## Comparison of films that contain oxygen by electron affinity, ionisation energy and band gap

Calculated values of electron affinity, ionisation energy and band gap for 10 films that contain oxygen are collected in the table. All calculations used HSE06@PBE and were run in GPAW 26.7.0. The calculations rest on structures relaxed earlier with r2SCAN.

| crystal | crystal structure | film | electron affinity (eV) | ionisation energy (eV) | band gap (eV) |
|---|---|---|---|---|---|
| NaMoO3F(010) | P2_1/m | 7.4 Å | 4.21 | 9.348 | 5.1 |
| Li2O(111) | antifluorite | 7.9 Å | 0.91 | 5.202 | 4.3 |
| Al4GeO8(001) | C2/m | 15.2 Å | 3.95 | 7.888 | 3.9 |
| LiNbO3(11-20) | R3c | 7.7 Å | 3.52 | 8.331 | 4.8 |
| BeO(001) | P4_2/mnm | 5.4 Å | 1.38 | 8.390 | 7.0 |
| MgTaNbO6(100) | P-42_1m | 9.5 Å | 4.30 | 9.141 | 4.8 |
| KClO3(11-20) | R3m | 8.6 Å | 0.81 | 7.537 | 6.7 |
| ZrO2(010) | P2_1/c | 5.2 Å | 1.37 | 5.043 | 3.7 |
| RbO(010) | Immm | 11.9 Å | 1.23 | 3.906 | 2.7 |
| LiBO2(010) | P2_1/c | 4.4 Å | 1.67 | 8.738 | 7.1 |

At the top of the band gap scale stands LiBO2(010) with 7.1 eV, at the bottom RbO(010) with 2.7 eV. Ordered by band gap, the crystals fall roughly into the same order of ionisation energy. KClO3(11-20) is an exception: its band gap is larger than that of MgTaNbO6(100) (6.7 eV against 4.8 eV), yet its ionisation energy is lower (7.537 eV against 9.141 eV). The same irregularity appears for BeO(001) relative to NaMoO3F(010): a larger band gap of 7.0 eV, compared with 5.1 eV, goes with a lower ionisation energy of 8.390 eV, compared with 9.348 eV.